Computed band gap and surface energy for films that contain magnesium

We ran PBE in Quantum ESPRESSO on 9 films that contain magnesium. What came out is the band gap and surface energy you see in the table.

| crystal | crystal structure | film | band gap (eV) | surface energy (J/m²) |
|---|---|---|---|---|
| CaLiMg2(110) | P4/mmm | 5.1 Å | 0.00 | 0.52 |
| MgNi2Sn(110) | Heusler | 8.7 Å | 0.00 | 0.98 |
| Mg3Au(0001) | P6_3/mmc | 17.2 Å | 0.00 | 0.87 |
| MgTe(10-10) | wurtzite | 8.0 Å | 2.49 | 0.28 |
| MgAl(10-10) | R-3m | 3.5 Å | 0.00 | 0.82 |
| MgZr2TiBi2(100) | Immm | 4.2 Å | 0.00 | 0.94 |
| Mg2Zn(110) | C2/c | 8.6 Å | 0.00 | 0.80 |
| MgCd4Se5(11-20) | R3m | 4.4 Å | 2.04 | 0.24 |
| MgSnN2(11-20) | P-6m2 | 5.6 Å | 0.00 | 0.99 |

The band gap and the surface energy mostly pull in opposite directions. The crystals with the larger band gap tend to have the lower surface energy. The trend isn't perfect. Compare MgTe(10-10) with MgCd4Se5(11-20). Band gap: 2.49 eV and 2.04 eV. Surface energy: 0.28 J/m² and 0.24 J/m². So MgTe(10-10) has the larger band gap, but its surface energy is higher.